Here are 15 elemental crystals. For each one we give the volume per atom and density, calculated with revPBE+D3(BJ) in CP2K.

| crystal | structure | volume per atom (Å³) | density (g/cm³) |
|---|---|---|---|
| Au | fcc | 16.9 | 19.349 |
| Ca | fcc | 40.1 | 1.659 |
| Sr | fcc | 53.1 | 2.740 |
| C | P6_3/mmc | 5.6 | 3.558 |
| Se | P3_121 | 23.1 | 5.678 |
| Ag | hcp | 16.7 | 10.746 |
| Sn | fcc | 26.5 | 7.431 |
| Al | fcc | 15.1 | 2.973 |
| Se | P3_221 | 23.2 | 5.655 |
| Bi | R-3m | 33.8 | 10.281 |
| Cd | hcp | 21.0 | 8.869 |
| La | hcp | 36.5 | 6.312 |
| Te | P3_221 | 31.6 | 6.701 |
| Tl | hcp | 29.6 | 11.483 |
| In | hcp | 26.1 | 7.293 |

Sr has the largest volume per atom in the table, at 53.1 Å³. C has the smallest volume per atom, at 5.6 Å³. Knowing the density of a crystal in this table does not tell you much about its volume per atom. In g/cm³, density is 1.6605 times the mean atomic mass in u, divided by the volume per atom in Å³.